## Calculated band gap, degree of spin polarisation near the Fermi level and mean nearest-neighbour distance for crystals of space group R3

The table below lists the band gap, degree of spin polarisation near the Fermi level and mean nearest-neighbour distance of 10 crystals of space group R3. All values were calculated with PBEsol in VASP 6.6.1.

| crystal | band gap (eV) | degree of spin polarisation (%) | mean nearest-neighbour distance (Å) |
|---|---|---|---|
| MnCo3Si3Pb | 0.00 | 60 | 2.31 |
| ScTiGa2O6 | 0.00 | 97 | 1.95 |
| NaFeBi2O6 | 0.00 | 69 | 2.09 |
| MnFeBi2O6 | 0.00 | 96 | 2.02 |
| LaFeRu2O6 | 0.00 | 69 | 2.03 |
| Cu2SiSnO6 | 0.00 | 100 | 1.88 |
| LaSc2TiO6 | 0.00 | 98 | 2.08 |
| Li2IrMoO6 | 0.00 | 48 | 1.93 |
| TiAl3O6 | 0.00 | 100 | 1.88 |
| TaCr2AlSe6 | 0.00 | 10 | 2.50 |

The mean nearest-neighbour distance hardly differs between ScTiGa2O6 and Li2IrMoO6, at 1.95 Å and 1.93 Å. Their degrees of spin polarisation near the Fermi level, 97 % and 48 %, differ clearly. Broadly, the degree of spin polarisation near the Fermi level moves against the mean nearest-neighbour distance: a larger mean nearest-neighbour distance mostly goes with a lower degree of spin polarisation near the Fermi level. One exception is LaSc2TiO6. Its mean nearest-neighbour distance is larger than that of Li2IrMoO6 (2.08 Å against 1.93 Å), yet its degree of spin polarisation near the Fermi level is higher (98 % against 48 %).